**Net spin moments per atom computed for crystals that contain titanium**

Values of net spin moments per atom for 11 crystals that contain titanium follow. They were calculated with PBEsol+U in VASP. Structures were relaxed beforehand with PBE. Unlike the other columns, the mean atomic mass is taken from the formula.

| crystal | structure | mean atomic mass (u) | net moment per atom (μB) |
|---|---|---|---|
| Ti2GaCuO6 | P4/mmm | 32.50 | 0.022 |
| TiNiO3 | R-3 | 30.91 | 0.400 |
| TiVMn2O6 | R3 | 30.47 | 0.100 |
| YTiTa2O8 | C2 | 52.22 | 0.083 |
| TiCoO3 | R-3 | 30.96 | 0.600 |
| Ti2CoNiO6 | R3 | 30.94 | 0.500 |
| TiMnO3 | R-3 | 30.16 | 0.000 |
| TiTaMn2O6 | R3 | 43.47 | 0.101 |
| YTiO3 | R-3c | 36.95 | 0.200 |
| TiVO4 | Cm | 27.13 | 0.167 |
| HfTiNi2O6 | R3 | 43.97 | 0.400 |

Of all entries, TiCoO3 has the largest net spin moment per atom and TiMnO3 the smallest net spin moment per atom, at 0.600 μB and 0.000 μB. Here the net spin moment per atom says little about the mean atomic mass. For the 3 crystals that contain nickel, the net spin moment per atom averages 0.433 μB. The remaining crystals average 0.159 μB.